## Calculated distance to the site's neighbours and change in volume per atom of sulfur-doped crystals

Below are 13 sulfur-doped crystals with their distance to the site's neighbours and change in volume per atom. The values come from MACE-MPA-0 calculations in MACE.

| crystal | crystal structure | defect | mean distance to neighbours (Å) | change in volume (%) |
|---|---|---|---|---|
| Si5GeN8 | R-3m | S-doped, cell of 28 atoms | 2.13 | 4.9 |
| ZnGeO3 | R3c | S-doped, cell of 40 atoms | 2.23 | 3.6 |
| AlGa2N3 | I-4m2 | S-doped, cell of 30 atoms | 2.29 | 4.2 |
| Al2PN | P3m1 | S-doped, cell of 36 atoms | 2.41 | 4.1 |
| ScAl2In3N6 | P3m1 | S-doped, cell of 48 atoms | 2.44 | 2.5 |
| Zr4HfTiN6 | Cm | S-doped, cell of 36 atoms | 2.45 | 2.7 |
| OsSe2 | Pa-3 | S-doped, cell of 24 atoms | 2.45 | -0.9 |
| GaInN2 | P3m1 | S-doped, cell of 36 atoms | 2.47 | 3.3 |
| Hf5C2N3 | R-3m | S-doped, cell of 30 atoms | 2.48 | 2.8 |
| Ge | diamond | S-doped, cell of 54 atoms | 2.49 | -0.1 |
| ZrN | NiAs type | S-doped, cell of 36 atoms | 2.50 | 2.5 |
| InN | Cmc2_1 | S-doped, −2.25% biaxial strain in the (11-20) plane, cell of 32 atoms | 2.53 | 2.4 |
| RbCl | Cmmm | S-doped, −1.2% biaxial strain in the (110) plane, cell of 32 atoms | 3.32 | 0.4 |

The distance to the site's neighbours tends to fall as the change in volume per atom rises. S-doped ZrN and S-doped OsSe2 go against this: S-doped ZrN has the larger change in volume per atom (2.5 % against -0.9 %), yet its distance to the site's neighbours is larger (2.50 Å against 2.45 Å). Likewise, S-doped GaInN2 and S-doped ScAl2In3N6 do not follow the pattern. S-doped GaInN2 has the larger change in volume per atom, 3.3 % against 2.5 %. Its distance to the site's neighbours, however, is larger than the one obtained for S-doped ScAl2In3N6: 2.47 Å compared with 2.44 Å.